### Calculated Fermi velocity and density of states near the Fermi level for crystals of three elements

Computed values of the Fermi velocity and density of states near the Fermi level are given for 6 crystals of three elements. We used mBEEF within VASP 6.6.1. We used structures relaxed previously with r2SCAN. The mean atomic mass column requires no calculation. The formula alone determines it.

| crystal | structure | mean Fermi velocity (×10⁵ m/s) | mean atomic mass (u) | DOS within 0.2 eV of the Fermi level (states/eV per atom) |
|---|---|---|---|---|
| YZrN2 | R-3m | 8.236 | 52.04 | 0.2 |
| AgPtBi2 | P-3m1 | 7.606 | 180.23 | 0.4 |
| InCuSe2 | R-3m | 4.328 | 84.08 | 0.5 |
| VGaS2 | R-3m | 4.462 | 46.20 | 0.5 |
| VGaSe2 | R-3m | 4.292 | 69.65 | 0.6 |
| VGaO2 | R-3m | 3.060 | 38.17 | 0.7 |

The Fermi velocity reaches its maximum of 8.236 ×10⁵ m/s for YZrN2. Its minimum, 3.060 ×10⁵ m/s, belongs to VGaO2. In most cases, the crystals with a higher density of states near the Fermi level have a lower Fermi velocity. For the 3 crystals that contain vanadium, the Fermi velocity averages 3.938 ×10⁵ m/s. For the others, it averages 6.723 ×10⁵ m/s.